**The change in volume per atom, distance to the site's neighbours and gap between filled and empty levels of point defects in crystals that contain oxygen**

The change in volume per atom, distance to the site's neighbours and gap between filled and empty levels of 13 point defects in crystals that contain oxygen are given in the table below. None of these values is measured: each was calculated with HISS in the unnamed plane-wave code.

\begin{tabular}{lrrrrr}
\hline
crystal & crystal structure & defect & change in volume (\%) & mean distance to neighbours (Å) & gap between filled and empty levels (eV) \\
\hline
Bi2SeO2 & I4/mmm & C-doped, cell of 25 atoms & 7.13 & 3.62 & 1.65 \\
CaWO4 & I4\_1/a & Lu-doped, cell of 24 atoms & -4.78 & 2.33 & 1.90 \\
Ta2O5 & Pmmn & 2.5\% As & 1.97 & 2.38 & 2.21 \\
HfO2 & P4\_2/nmc & 6.25\% Co & 0.80 & 1.79 & 3.37 \\
CuScO2 & P6\_3/mmc & Se-doped, cell of 32 atoms & 2.16 & 2.26 & 3.76 \\
SrSnO3 & Imma & 4.17\% S & 3.18 & 2.35 & 4.03 \\
MgAl2O4 & Cmcm & Co-doped, cell of 70 atoms & 0.52 & 1.97 & 4.21 \\
BaO & NiAs type & Ca-doped, cell of 36 atoms & -1.74 & 2.54 & 4.48 \\
Sr3V2O8 & R-3m & S-doped, cell of 52 atoms & 2.93 & 2.14 & 5.11 \\
SrO2 & Cmcm & 12.5\% Ba & 2.70 & 2.63 & 5.31 \\
MgGeO3 & R-3 & 16.7\% S & 21.26 & 2.50 & 5.56 \\
SiO2 & Ibam & 8.33\% Se & 8.77 & 2.20 & 6.03 \\
YTaO4 & P2/c & Sc-doped, cell of 24 atoms & 0.29 & 2.37 & 6.80 \\
\hline
\end{tabular}

Looking at the distance to the site's neighbours, the two ends of the range are C-doped Bi2SeO2 at 3.62 Å and HfO2 with 6.25% Co at 1.79 Å. For these crystals, the distance to the site's neighbours and the change in volume per atom seem to vary independently of each other. With nearly equal distance to the site's neighbours, 2.54 Å for Ca-doped BaO and 2.50 Å for MgGeO3 with 16.7% S, the two crystals still have a clearly different change in volume per atom, -1.74 % and 21.26 %.